The table holds calculated volume per atom, density and formation energy. It covers 11 crystals of three elements. The calculations used LDA in SIESTA.

| crystal | structure | volume per atom (Å³) | density (g/cm³) | formation energy (eV/atom) |
|---|---|---|---|---|
| Hf3WO8 | P2/m | 11.82 | 9.915 | -3.45 |
| MgZnO2 | Cm | 11.51 | 4.388 | -2.38 |
| AlB4N5 | Cm | 8.78 | 2.653 | -1.51 |
| SiN2O7 | P6_3/m | 9.46 | 2.952 | -0.80 |
| Pt3IrSi4 | Pm | 14.48 | 12.751 | -0.75 |
| CuRh2S4 | spinel | 16.28 | 5.795 | -0.66 |
| Sc3FeC4 | Immm | 10.55 | 4.699 | -0.59 |
| AlIn5N6 | P-4m2 | 14.40 | 6.585 | -0.58 |
| TaNb3C4 | P-6m2 | 12.75 | 8.262 | -0.46 |
| MoSnS4 | P-4m2 | 18.64 | 5.092 | -0.44 |
| Re3WTe8 | Imm2 | 24.42 | 9.991 | 0.23 |

Of all entries, Re3WTe8 has the largest volume per atom: 24.42 Å³. At the other end is AlB4N5, with 8.78 Å³. The density and the volume per atom tend to rise together. A higher density usually comes with a larger volume per atom. An exception: Hf3WO8 has a higher density than MoSnS4 (9.915 g/cm³ against 5.092 g/cm³). Its volume per atom is smaller all the same (11.82 Å³ against 18.64 Å³). We use one relation throughout. Density in g/cm³ is 1.6605 times the mean atomic mass in u, divided by the volume per atom in Å³. For the 3 crystals that contain nitrogen, the volume per atom averages 10.88 Å³. The remaining crystals average 15.06 Å³.